Computed net spin moment per atom and mean nearest-neighbour distance for crystals that contain copper

The table lists the calculated net spin moment per atom and mean nearest-neighbour distance of 11 crystals that contain copper, obtained at the PBEsol level with the unnamed plane-wave code. The column of mean atomic masses derived from the formulas, not from the calculations.

| crystal | structure | net moment per atom (μB) | mean nearest-neighbour distance (Å) | mean atomic mass (u) |
|---|---|---|---|---|
| TbInCu | P-62m | 2.029 | 2.8101 | 112.4 |
| CrCuTe2 | P4/mmm | 0.890 | 2.7484 | 92.7 |
| CoCu2Ag2Rh3 | P1 | 0.358 | 2.5410 | 88.8 |
| Co2CuW | P3m1 | 0.601 | 2.4824 | 91.3 |
| Co9Cu5 | P3m1 | 0.993 | 2.4330 | 60.6 |
| FeCu2Se2S | P3m1 | 0.297 | 2.2871 | 62.2 |
| Mg14CoCuO16 | P4/mmm | 0.102 | 2.0868 | 22.5 |
| Zn2Cu5O7 | C2/m | 0.014 | 2.0743 | 40.0 |
| Na2CuF4 | P2_1/c | 0.143 | 2.0122 | 26.5 |
| Li4NbCu3O8 | C2/m | 0.186 | 1.9795 | 27.5 |
| CuPbF6 | P-1 | 0.125 | 1.9734 | 48.1 |

- Among these crystals, TbInCu had the largest net spin moment per atom, at 2.029 μB, and Zn2Cu5O7 the smallest, at 0.014 μB.
- The mean atomic mass and the net spin moment per atom tended to go up together in this table.
- One exception was CoCu2Ag2Rh3 compared with Co9Cu5. Its mean atomic mass was higher, at 88.8 u versus 60.6 u, but its net spin moment per atom, at 0.358 μB, was smaller than the 0.993 μB of Co9Cu5.